Formation energy, density and lattice parameter c of crystals of space group P-3m1 that contain platinum

Here are 9 crystals of space group P-3m1 that contain platinum. The columns show formation energy, density and lattice parameter c. These are calculated values. The method is AM05, and the program is SIESTA.

| crystal | formation energy (eV/atom) | density (g/cm³) | c (Å) |
|---|---|---|---|
| Al3Pt2 | −0.97 | 9.81 | 5.186 |
| Sc3Au2Pt | −0.95 | 10.92 | 5.766 |
| Sc3AuPt2 | −1.07 | 11.21 | 5.722 |
| Ga3Pt2 | −0.60 | 12.14 | 5.209 |
| Cu3Pt2 | 0.24 | 13.11 | 5.026 |
| Fe2Pt | 0.03 | 13.14 | 6.377 |
| Cu2Pt | −0.08 | 14.00 | 6.255 |
| Ni2Pt | 0.03 | 14.19 | 6.150 |
| Pd2Pt | −0.02 | 15.57 | 6.720 |

Cu3Pt2 has the highest formation energy in the table, at 0.24 eV/atom. Sc3AuPt2 has the lowest, at −1.07 eV/atom. There is a trend here. Where the density is higher, the formation energy is mostly higher as well. An exception is Pd2Pt compared with Cu3Pt2. Its density is higher: 15.57 g/cm³ versus 13.11 g/cm³. Its formation energy is lower: −0.02 eV/atom versus 0.24 eV/atom.